### Computed band gap and electron affinity across films with (001) faces

This table covers 6 films with (001) faces. Their band gap and electron affinity come from PBE calculations run in PySCF 2.15.1. The geometries used here were relaxed with PBEsol in an earlier step.

| crystal | crystal structure | film | band gap (eV) | electron affinity (eV) |
|---|---|---|---|---|
| SnS2(001) | Fd-3m | 7.8 Å | 1.009 | 4.883 |
| RuSe2(001) | Pa-3 | 5.9 Å | 0.478 | 4.295 |
| Ge(001) | diamond | 7.1 Å, H-capped | 1.530 | 3.482 |
| PbS(001) | rock salt | 8.8 Å | 0.882 | 3.470 |
| CaS(001) | rock salt | 5.6 Å | 2.746 | 2.199 |
| CsI(001) | rock salt | 7.6 Å | 4.008 | 1.412 |

At 4.883 eV, the electron affinity of SnS2(001) is the largest in the set, and at 1.412 eV, that of CsI(001) is the smallest. As the electron affinity increases, the band gap mostly decreases. SnS2(001) and RuSe2(001) run against this tendency: SnS2(001) has the larger electron affinity (4.883 eV against 4.295 eV), yet its band gap is larger, 1.009 eV against 0.478 eV.